For 10 films with (001) faces, the electron affinity and band gap were calculated with PBEsol in GPAW, and the results are collected below.

| crystal | crystal structure | film | electron affinity (eV) | band gap (eV) |
|---|---|---|---|---|
| RbCl(001) | rock salt | 13.1 Å | 1.24 | 4.8 |
| ScTaO4(001) | P2/c | 10.2 Å | 3.45 | 3.3 |
| YTaO4(001) | P2_1 | 5.3 Å | 1.09 | 2.5 |
| Ta3N5(001) | – | 10 Å, Ta at the surface | 3.62 | 1.2 |
| TaInO4(001) | P2/c | 10.3 Å | 4.02 | 2.8 |
| TeO2(001) | P4_12_12 | 7.4 Å | 2.90 | 3.3 |
| Ge(001) | diamond | 8.5 Å, H-capped | 3.60 | 1.2 |
| In3Au2I5(001) | – | 12 Å, Au at the surface | 4.41 | 1.1 |
| Na2SO4(001) | Fddd | 15.4 Å | 2.07 | 4.9 |
| Cu2S(001) | – | 8 Å, Cu at the surface | 3.75 | 0.9 |

The electron affinity ranges from 1.09 eV for YTaO4(001) up to 4.41 eV for In3Au2I5(001). Crystals with a larger band gap tend to have a smaller electron affinity. Not every pair fits, however. Compared with YTaO4(001), ScTaO4(001) has the larger band gap, 3.3 eV against 2.5 eV, and still its electron affinity of 3.45 eV is larger than the 1.09 eV of YTaO4(001).